Calculations with PBEsol, carried out in VASP, yielded the density, volume per atom and minimum direct gap of the 12 crystals of space group P3m1 shown in the table.

| crystal | density (g/cm³) | volume per atom (Å³) | minimum direct gap (eV) |
|---|---|---|---|
| SiGe2SnO8 | 2.7 | 21.62 | 2.721 |
| ZnBeHgTe3 | 6.5 | 28.05 | 0.502 |
| SiGe2PbO8 | 3.1 | 22.42 | 1.242 |
| Zn2CdTeS2 | 5.1 | 23.78 | 0.221 |
| Mg3CdSeS3 | 3.1 | 23.94 | 2.062 |
| Al2Ga6AsP7 | 3.9 | 20.47 | 1.223 |
| HgPb2SeS2 | 8.5 | 24.69 | 0.478 |
| YAl2N3 | 4.0 | 12.73 | 2.629 |
| Mg3ZnSe4 | 3.7 | 25.20 | 1.867 |
| Mg3BeO4 | 2.8 | 10.70 | 3.921 |
| Al4GaInP6 | 3.1 | 21.17 | 1.417 |
| Mg3HgTe3S | 4.6 | 30.75 | 0.594 |

A general tendency is observed for the minimum direct gap to fall as the density rises. An exception is formed by YAl2N3 and SiGe2PbO8: YAl2N3 has the higher density (4.0 g/cm³ against 3.1 g/cm³), yet its minimum direct gap is larger (2.629 eV against 1.242 eV).

Among the crystals listed, HgPb2SeS2 has the highest density, at 8.5 g/cm³, and SiGe2SnO8 the lowest, at 2.7 g/cm³. The 3 crystals that contain mercury have a mean density of 6.5 g/cm³, against 3.5 g/cm³ for the remaining ones. These results do not indicate whether every crystal listed can be made, and some of the crystals exist only on paper.